# Results for crystals that contain zinc: calculated lattice thermal conductivity at 300 K, maximum zone-centre phonon frequency without LO shift and effective electron mass

Calculations with PBEsol in VASP provided the lattice thermal conductivity at 300 K, maximum zone-centre phonon frequency without LO shift and effective electron mass of 6 crystals that contain zinc, which are presented in the following table.

\begin{tabular}{lrrrr}
\hline
crystal & structure & lattice thermal conductivity at 300 K (W/(m K)) & max. phonon at Γ, no LO shift (cm⁻¹) & electron mass (mₑ) \\
\hline
MgZn4Te5 & I-4m2 & 10.97 & 295 & 0.10 \\
ZnBeS2 & R3m & 27.56 & 574 & 0.40 \\
ZnF2 & rutile & 7.50 & 507 & 0.42 \\
Zn2TeSe & P-4m2 & 12.55 & 195 & 0.09 \\
MgZnTe2 & P6\_3mc & 7.31 & 288 & 0.11 \\
MgZn3S4 & I-42m & 19.30 & 367 & 0.19 \\
\hline
\end{tabular}

Among the crystals in the table, ZnF2 has the largest effective electron mass, at 0.42 mₑ, and Zn2TeSe has the smallest effective electron mass, at 0.09 mₑ. In the majority of cases, the crystals of larger effective electron mass are also those of higher maximum zone-centre phonon frequency without LO shift.

ZnF2 and ZnBeS2 go against this tendency. ZnF2 has the larger effective electron mass of the two (0.42 mₑ against 0.40 mₑ). Yet its maximum zone-centre phonon frequency without LO shift is lower: 507 cm⁻¹ against 574 cm⁻¹. The mean effective electron mass is 0.10 mₑ for the 3 entries that contain tellurium and 0.34 mₑ for all other entries.